I computed the maximum gap near the Fermi level and defect formation energy of 6 point defects in crystals that contain chlorine at the r2SCAN+D3(BJ) level with GPAW, and the table below summarizes the values.

\begin{tabular}{lrrrr}
\hline
crystal & crystal structure & defect & max. gap near the Fermi level (eV) & defect formation energy (eV) \\
\hline
BiCl & C2/m & Bi vacancy (3-fold site), cell of 23 atoms & 0.8 & -0.05 \\
Cd2I3Cl & R-3m & Cd interstitial, cell of 25 atoms & 1.3 & 1.64 \\
Mg3ICl5 & P31m & Cl interstitial, cell of 28 atoms & 4.1 & 1.66 \\
ScAlCl6 & R3 & Al-on-Sc antisite, cell of 32 atoms & 4.2 & 2.70 \\
BiClO & P4/nmm & Cl vacancy, cell of 23 atoms & 2.6 & 3.84 \\
BeCl2 & Ibam & Be vacancy, cell of 29 atoms & 6.0 & 6.59 \\
\hline
\end{tabular}

Of the crystals in the table, the Be vacancy in BeCl2 has the highest defect formation energy (6.59 eV) and the Bi vacancy in BiCl the lowest (-0.05 eV). There is a general tendency for the maximum gap near the Fermi level to be larger when the defect formation energy is higher. For the Cl vacancy in BiClO and the Cl interstitial in Mg3ICl5, the trend is reversed: the Cl vacancy in BiClO has the higher defect formation energy of the two (3.84 eV and 1.66 eV), but the maximum gap near the Fermi level of the Cl vacancy in BiClO (2.6 eV) is smaller than that of the Cl interstitial in Mg3ICl5 (4.1 eV). A similar defect formation energy does not imply a similar maximum gap near the Fermi level, as the Cd interstitial in Cd2I3Cl and the Cl interstitial in Mg3ICl5 show: their defect formation energies are 1.64 eV and 1.66 eV, their maximum gaps near the Fermi level 1.3 eV and 4.1 eV. I treat all defects as neutral, and the reference for exchanged atoms is the pure elements.